For 7 crystals of space group P-6m2 I ran PBEsol calculations in VASP. The table shows the resulting volume per atom and minimum direct gap. The mean atomic mass column comes straight from the chemical formula, not from the calculations.

| crystal | volume per atom (Å³) | mean atomic mass (u) | minimum direct gap (eV) |
|---|---|---|---|
| LaAlO3 | 16.34 | 43 | 2.20 |
| Sc2Cl3F3 | 15.25 | 32 | 2.16 |
| BaSrPt2O6 | 14.48 | 71 | 1.91 |
| Ag2GePbO4 | 15.63 | 70 | 0.96 |
| MgGa2SiO6 | 10.04 | 29 | 0.86 |
| Sc2GaN3 | 12.50 | 34 | 0.80 |
| Cs4PCl | 38.87 | 100 | 0.54 |

Cs4PCl has the largest volume per atom in the table at 38.87 Å³, and MgGa2SiO6 has the smallest volume per atom at 10.04 Å³. I see a tendency for a higher mean atomic mass to come with a larger volume per atom, with a few entries that don't follow it. It doesn't hold for every pair. For BaSrPt2O6 I get a mean atomic mass of 71 u and a volume per atom of 14.48 Å³, for LaAlO3 a mean atomic mass of 43 u and a volume per atom of 16.34 Å³, so BaSrPt2O6 has the higher mean atomic mass but its volume per atom is smaller. The mean volume per atom is 14.12 Å³ among the 4 crystals that contain oxygen, against 22.21 Å³ among those that don't.

As a caveat, this kind of calculation can't tell which of these crystals can be made, and a few exist only on paper.